This table holds the mean nearest-neighbour distance and density for 9 crystals of four elements. None of it is measured: the numbers were computed with PBEsol, using VASP. We list the mean atomic mass for reference only, since it comes from the formula and not from the calculations.

```
crystal       structure  mean nearest-neighbour distance (Å)  density (g/cm³)  mean atomic mass (u)
CsRbSCl6         P4/nmm                               2.5776              3.1                  51.5
Mg3HgSe2S2         Amm2                               2.4955              4.1                  61.9
Al4BSb2As3           Cm                               2.4101              4.1                  58.7
VMn3Cu2O8          R-3m                               1.9424              5.7                  33.6
Al2Ga2Bi3As        Fmm2                               2.5825              6.3                 111.9
HfTlCu3Se4        P-43m                               2.5390              6.5                  98.8
Mg2GaIn2Hg           Pm                               2.9240              7.0                  91.4
ZnHgTeSe           Amm2                               2.5973              7.9                 118.1
Ni2Ru5Si2Ge2       P3m1                               2.4492              9.3                  74.9
```

- The mean nearest-neighbour distance ranges from 1.9424 Å for VMn3Cu2O8 up to 2.9240 Å for Mg2GaIn2Hg.
- There is a rough trend in the table: a larger mean nearest-neighbour distance mostly comes with a higher mean atomic mass.
- For CsRbSCl6 and Ni2Ru5Si2Ge2 the rule breaks down. The mean nearest-neighbour distance is 2.5776 Å for CsRbSCl6 and 2.4492 Å for Ni2Ru5Si2Ge2, while the mean atomic mass is 51.5 u for CsRbSCl6 and 74.9 u for Ni2Ru5Si2Ge2, so the mean atomic mass of CsRbSCl6 is lower.
- The mean nearest-neighbour distance barely differs between CsRbSCl6 (2.5776 Å) and Al2Ga2Bi3As (2.5825 Å). The mean atomic mass does: 51.5 u against 111.9 u.